The table lists the elastic constant C33, estimated Vickers hardness and Debye temperature of 9 crystals of space group I-4m2, all calculated with PBE in VASP.

| crystal | C33 (GPa) | estimated Vickers hardness (GPa) | elastic Debye temperature (K) |
|---|---|---|---|
| AlGa2N3 | 258.85 | 16.29 | 677.76 |
| AlGa4Sb5 | 72.34 | 4.33 | 252.77 |
| Si4SnC5 | 332.13 | 23.25 | 880.13 |
| Al3AsP2 | 117.35 | 6.73 | 475.04 |
| In3As2P | 74.74 | 4.04 | 248.83 |
| In3SbP2 | 72.04 | 3.80 | 242.04 |
| Si4GeC5 | 364.74 | 26.84 | 1017.85 |
| AlGa4P5 | 125.51 | 7.61 | 444.16 |
| AlIn2SbP2 | 77.72 | 4.30 | 278.24 |

The Debye temperature ranges from 242.04 K for In3SbP2 to 1017.85 K for Si4GeC5. The table shows a tendency for the elastic constant C33 to increase along with the Debye temperature. AlGa4Sb5 and In3As2P run against this trend: AlGa4Sb5 has the higher Debye temperature (252.77 K against 248.83 K), yet its elastic constant C33 is lower, 72.34 GPa against 74.74 GPa. Of the crystals in the table, 5 contain phosphorus. Their mean Debye temperature is 337.66 K, against 707.13 K for the remainder.